Density of states near the Fermi level, surface energy and mean nearest-neighbour distance in films that contain palladium

We calculated the density of states near the Fermi level, surface energy and mean nearest-neighbour distance of 10 films that contain palladium. The method was PBE. The program was GPAW. The results are collected in the table below.

```
crystal         crystal structure    film  DOS within 0.2 eV of the Fermi level (states/eV per atom)  surface energy (J/m²)  mean nearest-neighbour distance (Å)
PdSi(001)                    Pnma  12.4 Å                                                      0.476                   1.52                               2.4482
PdPtSi2(100)               Pmn2_1   7.1 Å                                                      0.385                   1.38                               2.3994
TiPdSi2(010)               P2_1/m   7.1 Å                                                      0.644                   1.34                               2.4397
ZnPd3(0001)              P6_3/mmc   4.5 Å                                                      1.015                   1.21                               2.6801
NiPdGe2(100)               Pmn2_1   8.8 Å                                                      0.499                   1.21                               2.4036
PdPt3Bi8(0001)                R-3   7.8 Å                                                      0.605                   0.68                               2.7741
SrPd2As2(100)              P4/nmm   4.5 Å                                                      0.740                   0.67                               2.6211
Ca2CdPd(010)                 Amm2   6.2 Å                                                      0.488                   0.63                               2.8890
PdSe2(111)                   Pa-3  10.9 Å                                                      0.706                   0.59                               2.5320
PdTe2(10-10)            CdI2 type  17.7 Å                                                      0.433                   0.38                               2.6864
```

- There is a tendency in the table. Crystals with a larger mean nearest-neighbour distance generally show a lower surface energy. It holds for most crystals, but not necessarily for all.
- Take PdPt3Bi8(0001) and PdSe2(111) as a counterexample. Their mean nearest-neighbour distance values are 2.7741 Å and 2.5320 Å. Their surface energy values are 0.68 J/m² and 0.59 J/m². So PdPt3Bi8(0001) has the larger mean nearest-neighbour distance, but its surface energy is higher.
- Let us compare averages. The 3 crystals that contain silicon have a mean surface energy of 1.41 J/m². The rest have a mean surface energy of 0.77 J/m².
- ZnPd3(0001) and PdTe2(10-10) make an instructive pair. The mean nearest-neighbour distance is 2.6801 Å for ZnPd3(0001) and 2.6864 Å for PdTe2(10-10). The surface energy, however, is 1.21 J/m² for ZnPd3(0001) and 0.38 J/m² for PdTe2(10-10).